For 12 crystals that contain zirconium, we calculated the minimum direct gaps with revPBE, using VASP. The results are collected in the table. Note the two steps: the structures were relaxed with PBE, and the properties were calculated afterwards with a different method. The mean atomic mass follows from the formula of each crystal, so it is not a calculated result.

```
crystal     structure  mean atomic mass (u)  minimum direct gap (eV)
Zr3HfSe8         Pmm2                  90.3                    0.522
Zr3HfS8          Pmm2                  59.1                    0.992
ZrHfO4             Pc                  55.6                    3.898
Ba2ZrTiO6      P4/mmm                  51.0                    2.318
Zr3HfO8          Pmm2                  48.3                    4.250
LaZr2CuO6      P4/mmm                  48.1                    1.105
ZrTiS4       P2_12_12                  44.6                    0.640
ZrTiS4         P4/nbm                  44.6                    0.353
ZrO2           Pca2_1                  41.1                    3.999
Sr3ZrTi2O9     P4/mmm                  39.6                    2.098
SrSc2ZrO6         R32                  36.5                    3.181
Zr3Si3N8          P-6                  33.6                    2.203
```

The minimum direct gap and the mean atomic mass vary here without any evident relation to each other. On average, the minimum direct gap is 2.978 eV for the 7 crystals that contain oxygen. For the remaining crystals it is 0.942 eV.